Table of Young's modulus, transverse speed of sound and formation energy for crystals that contain lithium

The following data cover 12 crystals that contain lithium. For each, the table gives the Young's modulus, transverse speed of sound and formation energy, calculated with PBE in VASP.

\begin{tabular}{lrrrr}
\hline
crystal & structure & Young's modulus (GPa) & transverse speed of sound (km/s) & formation energy (eV/atom) \\
\hline
LiAlC & P6\_3/mmc & 118.45 & 4.791 & 0.0243 \\
Li3In & Fm-3m & 36.23 & 2.186 & -0.2523 \\
Li2AgAs & Cmcm & 37.30 & 1.754 & -0.4769 \\
Li4Zn3CdP4 & P-43m & 110.85 & 3.481 & -0.5352 \\
Li4PbSe2I2 & P4/mmm & 29.29 & 1.641 & -1.0266 \\
LiAsO2 & R-3m & 117.09 & 3.220 & -1.2209 \\
Li8SeS3 & Pm-3m & 73.75 & 3.961 & -1.3289 \\
RbLi6BiO6 & R-3m & 119.02 & 3.229 & -1.7087 \\
Li2TaCo3O8 & R-3m & 165.51 & 3.264 & -1.7479 \\
Li2NbAsO6 & R3 & 96.36 & 2.918 & -2.0361 \\
LiNbMoO6 & R3 & 62.12 & 2.303 & -2.3063 \\
CaLi2MgP2O8 & P-3 & 119.26 & 3.950 & -2.6223 \\
\hline
\end{tabular}

The Young's modulus and the transverse speed of sound tend to go together here. Where the Young's modulus is higher, the transverse speed of sound is mostly higher as well. One exception is RbLi6BiO6. Its Young's modulus is higher than that of Li8SeS3 (119.02 GPa against 73.75 GPa), yet its transverse speed of sound is lower (3.229 km/s against 3.961 km/s). Li2TaCo3O8 and LiAlC likewise go against the tendency. Of the two, Li2TaCo3O8 has the higher Young's modulus (165.51 GPa, compared with 118.45 GPa for LiAlC), and still its transverse speed of sound of 3.264 km/s is lower than the 4.791 km/s of LiAlC. LiAlC and LiAsO2 have nearly the same Young's modulus (118.45 GPa and 117.09 GPa), but clearly different transverse speeds of sound: 4.791 km/s and 3.220 km/s. Of the crystals listed, LiAlC has the highest transverse speed of sound, at 4.791 km/s, and Li4PbSe2I2 has the lowest transverse speed of sound, at 1.641 km/s.

These results do not tell us whether every crystal here can be made. A few of them exist only on paper.